# Films with (10-10) faces that contain sulfur compared by ionisation energy, mean nearest-neighbour distance and electron affinity

Unnamed-code calculations at the PBEsol level gave the ionisation energy, mean nearest-neighbour distance and electron affinity of 7 films with (10-10) faces that contain sulfur shown in the table.

```
crystal,crystal structure,film,ionisation energy (eV),mean nearest-neighbour distance (Å),electron affinity (eV)
Si5S2O8(10-10),–,"7 Å, S at the surface",6.6,1.70,5.203
Al2S3(10-10),R-3c,7.0 Å,6.3,2.26,4.094
ZnHgS2(10-10),P6_3mc,6.8 Å,5.5,2.31,4.578
Hf3As2S3(10-10),P-62m,6.2 Å,3.7,2.42,3.566
In2S3(10-10),R-3c,7.6 Å,6.3,2.47,4.833
Mg2SnS3(10-10),P-3m1,9.8 Å,4.2,2.48,3.355
K2HfSb2S6(10-10),P-3,11.7 Å,4.1,2.59,2.619
```

The largest mean nearest-neighbour distance in the table is that of K2HfSb2S6(10-10), 2.59 Å, and the smallest is that of Si5S2O8(10-10), 1.70 Å. Crystals with a larger electron affinity mostly have a smaller mean nearest-neighbour distance. This does not hold for In2S3(10-10) and Al2S3(10-10): In2S3(10-10) has the larger electron affinity of the two, 4.833 eV compared with 4.094 eV, while its mean nearest-neighbour distance of 2.47 Å is larger than the 2.26 Å of Al2S3(10-10).